### Calculated volume per atom, transverse speed of sound and formation energy for crystals that contain nitrogen

Below, the volume per atom, transverse speed of sound and formation energy are listed for 9 crystals that contain nitrogen. These values were obtained from calculations with PET-OMAD-S in UPET 0.3.1.

<table>
<tr><th>crystal</th><th>structure</th><th>volume per atom (Å³)</th><th>transverse speed of sound (km/s)</th><th>formation energy (eV/atom)</th></tr>
<tr><td>Ti3CN2</td><td>C2/c</td><td>9.463</td><td>5.863</td><td>−1.67</td></tr>
<tr><td>Mg3ZnSi4N8</td><td>P1</td><td>10.568</td><td>5.403</td><td>−1.21</td></tr>
<tr><td>ZrSiGe4N8</td><td>R3m</td><td>10.348</td><td>4.445</td><td>−0.46</td></tr>
<tr><td>YSc2Ga2N5</td><td>R3m</td><td>11.045</td><td>3.690</td><td>−1.22</td></tr>
<tr><td>TaWMo2N4</td><td>Pmm2</td><td>10.133</td><td>3.419</td><td>−0.70</td></tr>
<tr><td>Sc2ZnSnN4</td><td>Pm</td><td>13.770</td><td>3.072</td><td>−0.90</td></tr>
<tr><td>Ta4Nb2N3</td><td>C2/m</td><td>13.136</td><td>2.968</td><td>−1.08</td></tr>
<tr><td>AlMoN2</td><td>P3m1</td><td>11.019</td><td>2.750</td><td>−0.79</td></tr>
<tr><td>In8As4P3N</td><td>R3m</td><td>25.352</td><td>2.235</td><td>−0.11</td></tr>
</table>

A tendency can be seen for the transverse speed of sound to be lower where the volume per atom is larger. Against this tendency, Mg3ZnSi4N8 has a larger volume per atom than TaWMo2N4 (10.568 Å³ against 10.133 Å³) and still a higher transverse speed of sound (5.403 km/s against 3.419 km/s).